For 12 crystals with the cubic perovskite structure we ran r2SCAN+rVV10 calculations in VASP. The table shows the resulting lattice parameter a, minimum direct gap and density. The mean atomic mass in the table is not a calculated result. It follows directly from the formula.

```
crystal  mean atomic mass (u)   a (Å)  minimum direct gap (eV)  density (g/cm³)
CaGeO3                     32  3.7297                     2.76             5.14
TiGeO3                     34  3.8502                     2.43             4.90
KNbO3                      36  3.9871                     2.63             4.72
SrGeO3                     42  3.7992                     1.73             6.31
CsCaF3                     46  4.4966                     8.02             4.20
KCdCl3                     52  5.1631                     3.36             3.11
PbTiO3                     61  3.9190                     1.92             8.36
BaSnO3                     61  4.1292                     2.00             7.17
RbCdCl3                    61  5.1826                     3.26             3.63
CsCdCl3                    70  5.2228                     3.04             4.10
TlCdCl3                    85  5.1543                     3.52             5.13
CsPbI3                    144  6.2908                     1.62             4.81
```

The largest lattice parameter a in the table belongs to CsPbI3 (6.2908 Å). The smallest lattice parameter a belongs to CaGeO3 (3.7297 Å). If you compare pairs of crystals, the one with the higher mean atomic mass mostly also has the larger lattice parameter a.

Not every pair follows this. For PbTiO3 the mean atomic mass is 61 u and the lattice parameter a is 3.9190 Å. For CsCaF3 they are 46 u and 4.4966 Å. So the higher mean atomic mass here comes with the smaller lattice parameter a. Taking only the 6 crystals that contain oxygen, the mean lattice parameter a comes to 3.9024 Å. The rest of the table gives 5.2517 Å. Replacing one element by the next heavier member of its group raises the lattice parameter a at each step: KCdCl3 5.1631 Å, RbCdCl3 5.1826 Å, CsCdCl3 5.2228 Å.